# Table of formation energy, effective electron mass and minimum direct gap: crystals that contain titanium

For 9 crystals that contain titanium, Quantum ESPRESSO calculations at the PBEsol level give the formation energy, effective electron mass and minimum direct gap shown below. The column of mean atomic mass follows directly from each formula.

```
crystal        structure  mean atomic mass (u)  formation energy (eV/atom)  electron mass (mₑ)  minimum direct gap (eV)
Ba2TiPbO6           P4mm                    63                      -2.496               0.442                    1.564
MgHfTiPbO6         F-43m                    55                      -2.547               0.455                    1.833
Mg2ZrTiO6           I4/m                    28                      -2.813               0.357                    2.587
TiO2                C2/m                    27                      -3.155               2.008                    2.995
Ca2ZrTiO6          Fm-3m                    32                      -3.205               0.566                    2.476
HfTiO4              R-3m                    48                      -3.216               0.962                    1.840
Ba2SrCaTi4O12     I4/mmm                    39                      -3.219               0.552                    1.871
SrCaTi2O6           I4mm                    32                      -3.244               0.598                    2.030
Hf3TiO8             Cmmm                    59                      -3.374               1.314                    1.734
```

Of all entries, TiO2 has the largest minimum direct gap (2.995 eV) and Ba2TiPbO6 the smallest (1.564 eV). By and large, the crystals with the higher mean atomic mass are those with the smaller minimum direct gap. The 3 entries that contain hafnium average 1.802 eV in minimum direct gap, against 2.254 eV for all other entries.